The table lists the layer spacing, effective electron mass and ionisation energy of 6 sheets that contain antimony. All values were calculated with PBE+D3(BJ) in the unnamed code.

```
crystal,form,layer spacing (Å),electron mass (mₑ),ionisation energy (eV)
BiSbS2I2,2 layers,8.43,0.31,5.543
Sb4Se3S3,2 layers,9.55,0.14,5.293
ScSbTe3,2 layers,10.09,0.27,5.162
Sb2Te3,2 layers,10.02,0.09,4.660
BiSbTe2Se,3 layers,9.84,0.08,4.840
BiSbTe3,2 layers,10.10,0.09,4.785
```

On the whole, the ionisation energy and the effective electron mass rise together, though not in every case. The tendency does not hold for BiSbTe2Se and Sb2Te3. With 4.840 eV, BiSbTe2Se has a higher ionisation energy than Sb2Te3 (4.660 eV), while its effective electron mass, 0.08 mₑ, is smaller than that of Sb2Te3 (0.09 mₑ). The highest ionisation energy belongs to BiSbS2I2 (5.543 eV), the lowest ionisation energy to Sb2Te3 (4.660 eV).